### Calculated formation energy, density and maximum zone-centre phonon frequency without LO shift for crystals that contain zinc

The table below lists the formation energy, density and maximum zone-centre phonon frequency without LO shift of 12 crystals that contain zinc, calculated with PET-OMat-S in UPET 0.3.1.

| crystal | structure | formation energy (eV/atom) | density (g/cm³) | max. phonon at Γ, no LO shift (cm⁻¹) |
|---|---|---|---|---|
| ZnAl3Pd12 | P4/mmm | -0.5429 | 9.92 | 229.63 |
| YZnPb | Imma | -0.2560 | 8.18 | 184.52 |
| TiZn3 | Fm-3m | -0.0927 | 6.76 | 227.20 |
| V3Zn | Cu3Au type | 0.0611 | 6.67 | 273.75 |
| YZn | CsCl type | -0.3733 | 5.59 | 137.06 |
| ZnCu2PbS4 | I-4 | -0.3756 | 5.18 | 283.16 |
| ZnSnSbP | Pmm2 | -0.0759 | 5.03 | 275.28 |
| LiZn | Fd-3m | -0.2272 | 4.12 | 391.00 |
| ZnBe2Al2Cu | Pm | 0.1290 | 4.09 | 588.10 |
| LiZnP | half-Heusler | -0.5683 | 3.61 | 360.68 |
| Mg3Zn3P4 | P-43m | -0.2820 | 3.26 | 304.35 |
| Mg6Zn2CN | P4/mmm | -0.0966 | 3.07 | 587.06 |

As a tendency, a higher maximum zone-centre phonon frequency without LO shift went with a lower density in this table. The trend did not hold for ZnAl3Pd12 and YZn: ZnAl3Pd12 had the higher maximum zone-centre phonon frequency without LO shift (229.63 cm⁻¹, against 137.06 cm⁻¹ for YZn), but its density, 9.92 g/cm³, was higher than that of YZn, 5.59 g/cm³. ZnAl3Pd12 and TiZn3 were close in maximum zone-centre phonon frequency without LO shift, at 229.63 cm⁻¹ and 227.20 cm⁻¹, yet far apart in density, at 9.92 g/cm³ and 6.76 g/cm³.